### The maximum gap near the Fermi level and maximum atomic spin moment of point defects in crystals that contain tantalum

Below are calculated values of the maximum gap near the Fermi level and maximum atomic spin moment for 16 point defects in crystals that contain tantalum. The method is HSE06, and the program is VASP. The geometry of each crystal was relaxed beforehand, using PBEsol.

| crystal | crystal structure | defect | max. gap near the Fermi level (eV) | max. spin moment of an atom (μB) |
|---|---|---|---|---|
| La2TaNbO8 | C2 | N-doped, cell of 24 atoms | 2.5 | 0.5 |
| Ba4Ta2O9 | P6_3/m | Ba vacancy (site 3 of 3), cell of 29 atoms | 4.8 | 0.3 |
| TaVO5 | Pnma | Sn-doped, cell of 28 atoms | 2.3 | 0.2 |
| Li16TaNbP8O | R3 | Li vacancy (site 3 of 8), cell of 26 atoms | 2.0 | 0.1 |
| Ba2TaBiO6 | R-3 | K-doped, cell of 30 atoms | 3.1 | 0.1 |
| LiTaO3 | R3c | Zr-doped, cell of 40 atoms | 4.9 | 0.2 |
| Rb2KTaO8 | I-42m | Rb vacancy, cell of 23 atoms | 4.7 | 0.1 |
| Ta2O5 | Pmmn | 25% Hf | 2.2 | 0.3 |
| GdTaO4 | C2/c | S-doped, cell of 24 atoms | 4.7 | 6.8 |
| ScTaO4 | Pc | Ta vacancy, cell of 23 atoms | 2.3 | 0.8 |
| LuScTa2O8 | P2 | W-doped, cell of 24 atoms | 3.2 | 0.8 |
| Y2TaNbO8 | C2 | Ba-doped, cell of 24 atoms | 4.2 | 0.3 |
| YScTa2O8 | P2 | Mo-doped, cell of 24 atoms | 2.2 | 0.8 |
| Li2TaNbO6 | R3 | Zr-doped, cell of 40 atoms | 4.6 | 0.1 |
| Ta2NiO6 | P4_2/mnm | Ga-doped, cell of 36 atoms | 3.4 | 1.7 |
| Li3TaO4 | C2/c | P-doped, cell of 32 atoms | 1.3 | 0.3 |

No clear link between the maximum atomic spin moment and the maximum gap near the Fermi level can be seen here.